Comparing elastic constant C13, elastic constant C11 and lattice parameter a among crystals with the wurtzite structure

For 11 crystals with the wurtzite structure, the elastic constant C13, elastic constant C11 and lattice parameter a were computed with GFN1-xTB. The program used was tblite. The table summarises the results.

\begin{tabular}{lrrr}
\hline
crystal & C13 (GPa) & C11 (GPa) & a (Å) \\
\hline
BN & 77 & 905 & 2.55 \\
GeC & 62 & 317 & 3.26 \\
CuCl & 48 & 75 & 3.88 \\
BP & 43 & 361 & 3.22 \\
SiGe & 40 & 133 & 4.01 \\
CuBr & 39 & 66 & 4.10 \\
BAs & 38 & 349 & 3.31 \\
AlAs & 38 & 106 & 3.93 \\
CuI & 37 & 78 & 4.37 \\
BeTe & 35 & 173 & 3.92 \\
BeSe & 26 & 188 & 3.63 \\
\hline
\end{tabular}

Of the crystals in the table, CuI has the largest lattice parameter a, 4.37 Å, and BN has the smallest, 2.55 Å. In most cases, a crystal whose elastic constant C11 is higher has a lattice parameter a that is smaller. The trend does not hold for SiGe and CuCl. Although the elastic constant C11 of SiGe is higher (133 GPa compared with 75 GPa), its lattice parameter a of 4.01 Å is larger than the 3.88 Å of CuCl. Of the crystals in the table, 3 contain boron. Their mean lattice parameter a is 3.03 Å, whereas the remaining crystals have a mean of 3.89 Å.